Electron affinity and minimum direct gap for a set of sheets that contain zinc

Shown below are 18 sheets that contain zinc with their electron affinity and minimum direct gap. All values were calculated with PBE+D3(BJ) using VASP 6.6.1.

```
crystal,form,electron affinity (eV),minimum direct gap (eV)
MgZnCl4,3 layers,3.53,4.41
ZnCd2Cl6,single layer,3.86,4.03
ZnCd3Cl8,2 layers,4.10,3.79
ZnWO4,single layer,4.08,3.70
ZnCdBr4,2 layers,3.93,3.13
MgZnH4O4,single layer,1.40,2.51
ZnPS3,2 layers,3.82,2.48
ZnCdP2S6,2 layers,4.02,2.46
MgZnI4,single layer,4.13,2.34
ZnSn2O3,single layer,2.91,2.34
ZnSe,single layer,3.57,2.33
ZnSnBr6,2 layers,5.13,1.97
ZnGeBr6,2 layers,5.48,1.43
ZnGa2S4,2 layers,4.10,1.27
ZnCd3Se4,5 layers,4.82,0.93
Ta2ZnS4,single layer,5.21,0.89
ZnBi2Se4,2 layers,4.76,0.56
ZnPTe3,2 layers,4.38,0.37
```

- Crystals with a larger minimum direct gap tend to have a smaller electron affinity.
- The trend does not hold everywhere. Compared with ZnSn2O3, ZnCd3Cl8 has a larger minimum direct gap (3.79 eV against 2.34 eV), but its electron affinity is larger (4.10 eV against 2.91 eV).
- The minimum direct gap does not settle the electron affinity, as MgZnH4O4 and ZnPS3 show. Their minimum direct gap is close (2.51 eV against 2.48 eV), while their electron affinity is 1.40 eV against 3.82 eV.